# Formation energy and Debye temperature for a set of crystals that contain strontium

Below are 7 crystals that contain strontium with their formation energy and Debye temperature, all computed with AM05 using SIESTA.

| crystal | structure | formation energy (eV/atom) | elastic Debye temperature (K) |
|---|---|---|---|
| SrLa | R-3m | 0.1108 | 147.00 |
| SrLa | WC type | 0.1084 | 144.79 |
| SrCu2S2 | I4/mmm | -0.9551 | 317.95 |
| Sr2TiSnO6 | Fm-3m | -2.7606 | 603.32 |
| SrO | rock salt | -2.8707 | 449.62 |
| SrCaO2 | R-3m | -2.9415 | 524.74 |
| BaSr2Nb3O9 | P-3m1 | -3.0479 | 553.58 |

Sorting by Debye temperature roughly reverses the order by formation energy, with lower formation energies mostly among crystals of higher Debye temperature. Not every pair fits. Although the Debye temperature of Sr2TiSnO6 is higher than that of SrCaO2 (603.32 K, 524.74 K), its formation energy, -2.7606 eV/atom, is higher than the -2.9415 eV/atom of SrCaO2. Of all entries, Sr2TiSnO6 reaches the highest Debye temperature, 603.32 K, while SrLa (WC type) has the lowest Debye temperature, 144.79 K.